### Overview of density of states near the Fermi level and maximum zone-centre phonon frequency without LO shift in crystals that contain tungsten

Here you will find 6 crystals that contain tungsten together with their density of states near the Fermi level and maximum zone-centre phonon frequency without LO shift. Every value comes from an r2SCAN calculation run in VASP 6.6.1.

```
crystal          DOS within 0.2 eV of the Fermi level (states/eV per atom)  max. phonon at Γ, no LO shift (cm⁻¹)
Re2W (Fmmm)                                                            0.8                                 193.9
TaAl6W (P4/mmm)                                                        0.4                                 378.8
AgW3 (Fm-3m)                                                           1.1                                 169.1
PtW2 (fluorite)                                                        1.2                                 130.4
WSi2 (P4/mmm)                                                          0.5                                 484.5
TaWAs2 (Pmm2)                                                          0.4                                 272.9
```

Crystals with a higher maximum zone-centre phonon frequency without LO shift tend to have a lower density of states near the Fermi level, though not in every case. One exception is WSi2. Its maximum zone-centre phonon frequency without LO shift is higher than that of TaWAs2 (484.5 cm⁻¹ against 272.9 cm⁻¹), yet its density of states near the Fermi level is higher (0.5 states/eV per atom against 0.4 states/eV per atom).